**Point defects in crystals that contain nitrogen: change in volume per atom and distance to the site's neighbours**

Below you'll find change in volume per atom and distance to the site's neighbours of 9 point defects in crystals that contain nitrogen, as calculated with PET-OMat-S in UPET.

| crystal | crystal structure | defect | change in volume (%) | mean distance to neighbours (Å) |
|---|---|---|---|---|
| Ge2SiN4 | Imma | Bi-doped, cell of 28 atoms | 5.073 | 2.1788 |
| CrMoCN | P3m1 | Sb-doped, cell of 36 atoms | 2.632 | 2.3156 |
| HfN | rock salt | As-doped, cell of 54 atoms | 2.631 | 2.4860 |
| Al3Ga5N8 | Cm | Cd-doped, cell of 32 atoms | 2.484 | 2.1732 |
| YAl3N4 | C2/m | Ti-doped, cell of 32 atoms | 1.330 | 2.1338 |
| RuMo7N8 | P-3m1 | 14.3% Nb | 1.239 | 2.2837 |
| Si5GeN8 | Pm | 6.25% C | 1.208 | 1.8066 |
| HfWN2 | P-6m2 | 11.1% Nb | 0.320 | 2.2224 |
| ZrTiN2 | R-3m | 12.5% W | -1.202 | 2.2338 |

Of all entries, Bi-doped Ge2SiN4 shows the largest change in volume per atom, 5.073 %, and ZrTiN2 with 12.5% W the smallest, -1.202 %. There's no obvious connection between distance to the site's neighbours and change in volume per atom in these numbers. The distance to the site's neighbours of Bi-doped Ge2SiN4 (2.1788 Å) is close to that of Cd-doped Al3Ga5N8 (2.1732 Å). Their change in volume per atom, however, is 5.073 % and 2.484 % respectively.